### Calculated change in volume per atom and distance to the site's neighbours for selenium-doped crystals

Calculated values of change in volume per atom and distance to the site's neighbours for 12 selenium-doped crystals follow. All runs used SevenNet-l3i5 in SevenNet.

| crystal | crystal structure | defect | change in volume (%) | mean distance to neighbours (Å) |
|---|---|---|---|---|
| GeN2 | Pa-3 | Se-doped, cell of 24 atoms | 8.226 | 1.833 |
| InN | wurtzite | Se-doped, cell of 48 atoms | -0.291 | 2.037 |
| B3BiSbAs | P3m1 | Se-doped, cell of 24 atoms | 0.250 | 2.207 |
| BaMn2P2 | I4/mmm | Se-doped, cell of 25 atoms | 0.568 | 2.399 |
| Ti8C5 | R-3m | Se-doped, cell of 26 atoms | 6.641 | 2.472 |
| InAlN2 | P3m1 | Se-doped, cell of 36 atoms | 3.369 | 2.562 |
| Sc4In3N7 | C2/m | Se-doped, cell of 28 atoms | 5.568 | 2.572 |
| Ba2LaTaO6 | R-3 | Se-doped, cell of 30 atoms | 4.508 | 2.685 |
| BaBiO3 | R-3 | Se-doped, cell of 30 atoms | 4.340 | 2.693 |
| Y3BiO3 | C2/m | Se-doped, cell of 28 atoms | 3.445 | 2.792 |
| BaPtP | P2_13 | Se-doped, cell of 24 atoms | 2.481 | 2.833 |
| K2NaCl3 | P-3m1 | Se-doped, cell of 24 atoms | 2.376 | 3.236 |

Se-doped GeN2 has the largest change in volume per atom in the table (8.226 %), and Se-doped InN has the smallest (-0.291 %). Across these entries, distance to the site's neighbours and change in volume per atom vary without a clear connection.